Here are the calculated maximum shift of a host atom and outward shift of the neighbours for 9 nitrogen vacancies, obtained with MACE-MPA-0 in MACE.

| crystal | crystal structure | defect | max. shift of a host atom (Å) | mean outward shift of neighbours (Å) |
|---|---|---|---|---|
| Zr6CN5 | P-3m1 | N vacancy (site 1 of 3), cell of 35 atoms | 0.08 | 0.066 |
| HfTi5N6 | P2/m | N vacancy (site 3 of 4), cell of 23 atoms | 0.08 | 0.059 |
| Si5GeN8 | Cc | N vacancy (site 4 of 8), cell of 27 atoms | 0.10 | -0.073 |
| Co3CuN | Pm-3m | N vacancy, cell of 34 atoms | 0.11 | -0.111 |
| Al2Ga3InN6 | Pm | N vacancy (site 4 of 6), cell of 23 atoms | 0.16 | -0.057 |
| Sr6BiSbN2 | Fm-3m | N vacancy, cell of 29 atoms | 0.18 | 0.127 |
| GaInN2 | P3m1 | N vacancy (site 4 of 8), cell of 47 atoms | 0.19 | -0.129 |
| Zr3N4 | I-43d | N vacancy, cell of 27 atoms | 0.21 | 0.065 |
| Si3Ge3N8 | Imm2 | N vacancy (site 3 of 4), cell of 27 atoms | 0.65 | -0.040 |

I see no clear link between the outward shift of the neighbours and the maximum shift of a host atom here.